The table below lists gap between filled and empty levels, change in volume per atom, distance to the site's neighbours and maximum atomic spin moment for 8 point defects in crystals that contain sulfur, all calculated with r2SCAN+D4 in the unnamed code.

| crystal | crystal structure | defect | gap between filled and empty levels (eV) | change in volume (%) | mean distance to neighbours (Å) | max. spin moment of an atom (μB) |
|---|---|---|---|---|---|---|
| SiS2 | I-42d | Bi-doped, cell of 48 atoms | 0.300 | 2.89 | 2.58 | 0.14 |
| ZnAg2SiS4 | Pc | In-doped, cell of 32 atoms | 0.160 | 2.18 | 2.63 | 0.22 |
| Mg2Zn3S5 | R3m | Sb-doped, cell of 40 atoms | 0.000 | 1.61 | 2.70 | 0.23 |
| P2S7 | P-1 | Sb-doped, cell of 36 atoms | 1.132 | 1.93 | 2.50 | 0.31 |
| In2S3 | R-3c | Sb-doped, cell of 40 atoms | 0.354 | 2.03 | 2.83 | 0.32 |
| MgS | rock salt | 3.7% As | 0.000 | 0.81 | 2.65 | 0.32 |
| Ga2S3 | Cc | As-doped, cell of 40 atoms | 0.425 | 0.74 | 2.42 | 0.39 |
| BaAl2Se2S2 | Cccm | P-doped, cell of 28 atoms | 0.706 | 0.39 | 2.35 | 0.43 |

There is a tendency for distance to the site's neighbours and gap between filled and empty levels to move in opposite directions: where the distance to the site's neighbours is larger, the gap between filled and empty levels is usually smaller. Compare Sb-doped In2S3 with In-doped ZnAg2SiS4: Sb-doped In2S3 has the larger distance to the site's neighbours, 2.83 Å against 2.63 Å, while its gap between filled and empty levels of 0.354 eV is larger than the 0.160 eV of In-doped ZnAg2SiS4.